The table below lists formation energy and lattice parameter b for 9 crystals of space group Ama2 that contain sulfur. All values were calculated at the MACE-MPA-0 level with MACE 0.3.16.

```
crystal    formation energy (eV/atom)   b (Å)
Cu2HgGeS4                      -0.203   7.628
Zn2GaAgS4                      -0.623   7.816
CdCu2SiS4                      -0.377   7.577
CuAg2AsS4                      -0.044   7.901
ZnCu2GeS4                      -0.370   7.481
CdCu2GeS4                      -0.314   7.618
Ga4TeSeS2                      -0.390  11.193
GaInAg2S4                      -0.402   8.284
Ag2GePbS4                      -0.316  10.428
```

The lattice parameter b and the formation energy show no consistent trend with respect to each other here. The mean formation energy is -0.472 eV/atom over the 3 crystals that contain gallium and -0.271 eV/atom over all other entries. Zn2GaAgS4 and CuAg2AsS4 have nearly the same lattice parameter b (7.816 Å and 7.901 Å) but clearly different formation energies (-0.623 eV/atom and -0.044 eV/atom). The highest formation energy in the table belongs to CuAg2AsS4 (-0.044 eV/atom), the lowest to Zn2GaAgS4 (-0.623 eV/atom). It is not shown here that all of these crystals are obtainable. Several may exist only on paper.